## Calculated change in volume per atom and distance to the site's neighbours for point defects in crystals that contain aluminium

Listed here are 9 point defects in crystals that contain aluminium and their change in volume per atom and distance to the site's neighbours, each value calculated by the chgnet package with CHGNet 0.3.0.

| crystal | crystal structure | defect | change in volume (%) | mean distance to neighbours (Å) |
|---|---|---|---|---|
| GaAl3N4 | P-43m | 25% C | 5.032 | 1.9645 |
| NbAl10W | P312 | 10% Cd | 4.488 | 2.9194 |
| AlGaInP3 | P3m1 | Sn-doped, cell of 24 atoms | 1.906 | 2.5726 |
| Ga3AlN4 | Pm | 6.25% C | 0.890 | 1.9553 |
| AlIn3P3N | Amm2 | 25% Ge | 0.403 | 2.3750 |
| Al3GaP4 | P-43m | Ge-doped, cell of 32 atoms | -0.201 | 2.3908 |
| ScAlSb2 | R3m | Mg-doped, cell of 28 atoms | -0.304 | 2.8350 |
| Sc3AlInN5 | Cm | Ti-doped, cell of 30 atoms | -0.430 | 2.1631 |
| HfAl3 | I4/mmm | 10% Ta | -0.727 | 2.8468 |

Change in volume per atom is largest for GaAl3N4 with 25% C (5.032 %) and smallest for HfAl3 with 10% Ta (-0.727 %). Distance to the site's neighbours and change in volume per atom are not clearly related here. With distance to the site's neighbours at 1.9645 Å for GaAl3N4 with 25% C and 1.9553 Å for Ga3AlN4 with 6.25% C, change in volume per atom still separates them: 5.032 % and 0.890 %.